### Palladium-doped crystals: substitution energy and distance to the site's neighbours

Here we look at 8 palladium-doped crystals. The table shows their substitution energy and distance to the site's neighbours. We calculated these values with r2SCAN, using the unnamed plane-wave code.

```
crystal  crystal structure                                                               defect  substitution energy (eV)  mean distance to neighbours (Å)
Nb                     bcc                                           Pd-doped, cell of 32 atoms                      -0.7                           2.8590
AlRu             CsCl type                                           Pd-doped, cell of 32 atoms                      -1.0                           2.6301
BaPtSi3               I4mm                                           Pd-doped, cell of 25 atoms                       0.7                           2.5227
Ni3Si           Cu3Au type                                           Pd-doped, cell of 32 atoms                       0.5                           2.5175
AlInIr6             P4/mmm                                           Pd-doped, cell of 32 atoms                      -0.6                           2.8042
NbN              NiAs type                                           Pd-doped, cell of 36 atoms                       4.1                           2.3728
Pt3Rh               P4/mmm  Pd-doped, +2.4% biaxial strain in the (001) plane, cell of 32 atoms                       0.0                           2.7728
Y2O3                  Ia-3                                           Pd-doped, cell of 40 atoms                       9.5                           2.1968
```

Which crystal has the highest substitution energy? The answer is Pd-doped Y2O3, with 9.5 eV. The lowest substitution energy is found for Pd-doped AlRu, with -1.0 eV. The substitution energy and the distance to the site's neighbours tend to move in opposite directions. Where the substitution energy is higher, the distance to the site's neighbours is usually smaller. A few crystals may not follow this. The trend has exceptions, and Pd-doped AlInIr6 and Pd-doped AlRu are one example. Pd-doped AlInIr6 has a higher substitution energy than Pd-doped AlRu (-0.6 eV versus -1.0 eV). Still, the distance to the site's neighbours of Pd-doped AlInIr6 is larger (2.8042 Å versus 2.6301 Å). Each defect is neutral. Any atom that is added or removed is exchanged with its pure element.